## Results for crystals that contain tellurium: transverse speed of sound and elastic constant C33

Below are the transverse speed of sound and elastic constant C33 of 18 crystals that contain tellurium. All values come from calculations with Stillinger-Weber in LAMMPS.

```
crystal      structure  transverse speed of sound (km/s)  C33 (GPa)
CdTe            P6_422                               1.2      72.62
Hg3Te2Se          P3m1                               1.4      70.14
Hg5TeSe4         I-4m2                               1.4      67.13
HgZnTe2            R3m                               1.6      69.32
Zn5HgTe5S         P3m1                               1.9      93.11
Cd5Te4Se           I-4                               1.9      67.49
ZnCd4Te4Se         R3m                               1.9      78.34
ZnCd4Te3Se2        R3m                               2.0      88.62
Zn2Cd3Te3S2        R3m                               2.1      99.16
Cd4TeSe3          P3m1                               2.2      93.30
Cd2TeS            P3m1                               2.2      94.60
Cd5Te2SeS2         R3m                               2.2      95.94
Cd4TeSe2S        P-42m                               2.3      83.90
Zn6Te4SeS           P3                               2.4     117.95
Zn2TeSe          I-42d                               2.4     109.49
Zn4TeSeS2        P-4m2                               2.7     112.71
Zn5Te2S3           R3m                               2.8     127.64
Zn6TeS5           P3m1                               2.8     129.62
```

The elastic constant C33 ranges from 67.13 GPa for Hg5TeSe4 to 129.62 GPa for Zn6TeS5. Crystals with a higher elastic constant C33 tend to have a higher transverse speed of sound as well, though not without exception.

An exception can be seen in Zn2Cd3Te3S2 and Cd4TeSe2S. With an elastic constant C33 of 99.16 GPa against 83.90 GPa, Zn2Cd3Te3S2 has the higher elastic constant C33, and still its transverse speed of sound is lower: 2.1 km/s against 2.3 km/s for Cd4TeSe2S. The tendency is broken once more by CdTe and Cd5Te4Se. For CdTe we find an elastic constant C33 of 72.62 GPa, and for Cd5Te4Se one of 67.49 GPa, so CdTe has the higher elastic constant C33. Its transverse speed of sound, however, is 1.2 km/s and therefore lower than the 1.9 km/s found for Cd5Te4Se. Averaged over the 9 crystals that contain sulfur, the elastic constant C33 comes to 106.07 GPa, compared with 79.61 GPa for the rest.